### Films with (100) faces that contain phosphorus, calculated minimum direct gap and ionisation energy

Entries: 7 films with (100) faces that contain phosphorus. For each, minimum direct gap and ionisation energy as calculated with r2SCAN+D3(BJ) (GPAW). Crystal structures were relaxed with PBE before these calculations.

| crystal | crystal structure | film | minimum direct gap (eV) | ionisation energy (eV) |
|---|---|---|---|---|
| Ga3Sb2P(100) | I-4m2 | 6.3 Å | 0.462 | 4.8 |
| Al3AsP2(100) | Pmn2_1 | 9.9 Å | 1.450 | 5.9 |
| Al2GaP3(100) | I-4m2 | 7.8 Å | 2.066 | 5.9 |
| Al2GaP2N(100) | I-4m2 | 7.3 Å | 1.262 | 5.2 |
| Al2Ga3As3P2(100) | Imm2 | 8.0 Å | 1.536 | 5.6 |
| Al3Ga2As3P2(100) | Imm2 | 8.0 Å | 1.540 | 5.6 |
| AlGa4P5(100) | Imm2 | 7.8 Å | 1.644 | 5.7 |

Crystals with a higher ionisation energy mostly have a larger minimum direct gap as well. Exception: Al3AsP2(100) has the higher ionisation energy (5.9 eV vs 5.6 eV for Al3Ga2As3P2(100)), but its minimum direct gap is smaller (1.450 eV vs 1.540 eV).